The values in the table are not measured but calculated: band gaps for 8 crystals of space group C2/m, obtained with r2SCAN in VASP. Before these calculations, the structures were relaxed with a different method, PBEsol. The mean atomic mass is not a result of the calculations. It follows directly from the chemical formula.

| crystal | band gap (eV) | mean atomic mass (u) |
|---|---|---|
| Mg5Cd2O7 | 2.27 | 33 |
| Zr3SiO8 | 2.92 | 36 |
| Y2Hf2O7 | 4.93 | 59 |
| Fe6Ru | 0.00 | 62 |
| BaSrMg4Sb4 | 1.23 | 81 |
| Al4Ir3 | 0.00 | 98 |
| In2BiSbSe4 | 0.00 | 110 |
| In3Au | 0.00 | 135 |

The 3 crystals that contain oxygen have a mean band gap of 3.37 eV. The others have a mean of 0.25 eV. Crystals with a larger band gap mostly have a lower mean atomic mass. Not every pair follows this. Although Y2Hf2O7 has a larger band gap than Mg5Cd2O7 (4.93 eV against 2.27 eV), its mean atomic mass is higher (59 u against 33 u).